A survey of net spin moment per atom and degree of spin polarisation near the Fermi level in crystals that contain aluminium

Here we compare 11 crystals that contain aluminium in terms of their net spin moment per atom and degree of spin polarisation near the Fermi level. The values were computed with WC, using FLEUR MaX-R8.1. These calculations start from structures previously relaxed with PBEsol. The mean atomic mass is included for reference. It comes from the formula, not from the calculations.

```
crystal	structure	net moment per atom (μB)	degree of spin polarisation (%)	mean atomic mass (u)
Al2CoNi	P4/mmm	0.125	3.96	42.9
AlCo	NiAs type	0.243	14.09	43.0
AlCo	P3m1	0.559	41.54	43.0
Al3Fe5	Cmmm	0.407	35.47	45.0
VAlCo2	Heusler	0.498	85.62	48.9
Al3CoNiRh	P3m1	0.088	3.29	50.2
Al2Co3Cu3	Amm2	0.282	49.21	52.7
AlCoCu2	P4mm	0.053	12.29	53.3
AlCo2Cu2	Imm2	0.510	38.46	54.4
AlCoNiIr	Pmmm	0.344	24.10	84.2
AlCoPt	P3m1	0.156	19.80	93.7
```

In this set, no crystal exceeds AlCo (P3m1) in net spin moment per atom (0.559 μB), and none falls below AlCoCu2 (0.053 μB). Crystals with a larger net spin moment per atom mostly show a higher degree of spin polarisation near the Fermi level too, even if a few do not follow this pattern. One exception is AlCo (P3m1): its net spin moment per atom of 0.559 μB is larger than that of VAlCo2 (0.498 μB), but its degree of spin polarisation near the Fermi level, 41.54 %, is lower than the 85.62 % of VAlCo2.